# Calculated lattice parameter b, density, mean nearest-neighbour distance and lattice parameter c of crystals of space group Pnnm that contain germanium

This table gives calculated lattice parameter b, density, mean nearest-neighbour distance and lattice parameter c for 6 crystals of space group Pnnm that contain germanium. The method is PBEsol, and the program is GPAW.

```
crystal  b (Å)  density (g/cm³)  mean nearest-neighbour distance (Å)  c (Å)
PtGe2    6.205            10.80                                 2.50  2.920
GeC      5.688             5.75                                 1.77  3.222
CoCuGe2  6.480             7.93                                 2.40  3.551
NiCuGe2  6.393             7.79                                 2.43  3.642
CuIrGe2  6.566            10.67                                 2.50  3.757
CuPtGe2  6.406            10.48                                 2.50  3.885
```

The largest lattice parameter c belongs to CuPtGe2 (3.885 Å), the smallest lattice parameter c to PtGe2 (2.920 Å). In general, the lattice parameter b is larger where the lattice parameter c is larger, though not in every case. Compare GeC with PtGe2: a larger lattice parameter c for GeC (3.222 Å against 2.920 Å) comes with a smaller lattice parameter b (5.688 Å against 6.205 Å).